Computed band gap, electron affinity and ionisation energy for a set of films with (010) faces

Calculated values of band gap, electron affinity and ionisation energy are reported here for 11 films with (010) faces. They were obtained with CP2K at the PBE level.

| crystal | crystal structure | film | band gap (eV) | electron affinity (eV) | ionisation energy (eV) |
|---|---|---|---|---|---|
| Pb5SeS4(010) | C2/m | 8.6 Å | 1.3 | 3.29 | 4.58 |
| InSbTe3(010) | Cc | 12.2 Å | 0.8 | 4.24 | 5.07 |
| Sc2GaN3(010) | Immm | 4.5 Å | 1.4 | 2.68 | 4.04 |
| MgZn3O4(010) | Cm | 8.2 Å | 1.7 | 4.29 | 5.98 |
| Sc4InN5(010) | Immm | 4.6 Å | 1.1 | 2.88 | 3.93 |
| LiBC5(010) | Amm2 | 7.6 Å | 0.7 | 4.61 | 5.27 |
| LaTaO4(010) | Cmc2_1 | 22.5 Å | 3.3 | 2.76 | 6.08 |
| AlGaCu2O4(010) | C2/m | 4.4 Å | 0.7 | 4.01 | 4.71 |
| In3Sb2As(010) | Imm2 | 6.8 Å | 0.4 | 4.29 | 4.72 |
| AlGaIn2Sb4(010) | Cm | 6.8 Å | 0.2 | 4.49 | 4.72 |
| TiPdSi2(010) | Pmc2_1 | 4.8 Å | 0.2 | 4.47 | 4.71 |

As a rule, though not in every case, the electron affinity is smaller for crystals whose band gap is larger. MgZn3O4(010) and Sc4InN5(010) depart from this trend: MgZn3O4(010) has the larger band gap (1.7 eV against 1.1 eV), yet its electron affinity is larger (4.29 eV against 2.88 eV).